### Table: formation energy, volume per atom, lattice parameter c and density of crystals of space group P-62m that contain iridium

We calculated formation energy, volume per atom, lattice parameter c and density for 8 crystals of space group P-62m that contain iridium. The method was r2SCAN and the program was VASP 6.6.1. The results are collected in the table below.

| crystal | formation energy (eV/atom) | volume per atom (Å³) | c (Å) | density (g/cm³) |
|---|---|---|---|---|
| HfIrSi | -1.1486 | 15.62 | 3.9434 | 14.135 |
| ThAlIr | -1.0513 | 20.65 | 4.1629 | 12.093 |
| ThGaIr | -1.0101 | 20.57 | 4.0894 | 13.293 |
| ThInIr | -0.8946 | 22.75 | 4.0366 | 13.117 |
| ThZnIr | -0.8177 | 20.48 | 3.9928 | 13.236 |
| ThCdIr | -0.6791 | 22.43 | 4.0525 | 13.242 |
| LaCdIr | -0.6036 | 23.03 | 4.1487 | 10.661 |
| NiIrSi | -0.5263 | 12.16 | 3.6692 | 12.697 |

Most crystals with a larger lattice parameter c also have a larger volume per atom. This is a tendency, not a strict rule. The tendency does not hold everywhere. Take ThAlIr and ThInIr. The lattice parameter c of ThAlIr is 4.1629 Å and that of ThInIr is 4.0366 Å, so ThAlIr has the larger lattice parameter c. Even so, the volume per atom of ThAlIr is smaller than that of ThInIr, 20.65 Å³ compared with 22.75 Å³. The lattice parameter c is largest for ThAlIr (4.1629 Å) and smallest for NiIrSi (3.6692 Å).